What follows is a table of 11 crystals of two elements with their bulk modulus and formation energy. None of the values is measured. All were calculated at the PBE+D3 level using GPAW.

```
crystal	structure	bulk modulus (GPa)	formation energy (eV/atom)
LiPb	CsCl type	36.9	-0.3024
MgO	rock salt	159.8	-2.7864
GaP	R-3m	76.7	-0.3178
InS	rock salt	60.7	-0.5042
CdSe	wurtzite	50.3	-0.6169
GaP	zinc blende	82.4	-0.4336
BaHg	CsCl type	25.5	-0.4953
CaHg	CsCl type	39.8	-0.5566
CdSe	zinc blende	50.8	-0.6189
LiHg	CsCl type	32.4	-0.4099
InSe	rock salt	53.7	-0.4671
```

No crystal in the table exceeds LiPb in formation energy, which reaches −0.3024 eV/atom there, and none falls below MgO, at −2.7864 eV/atom. Between the bulk modulus and the formation energy there is no clear relation in this table.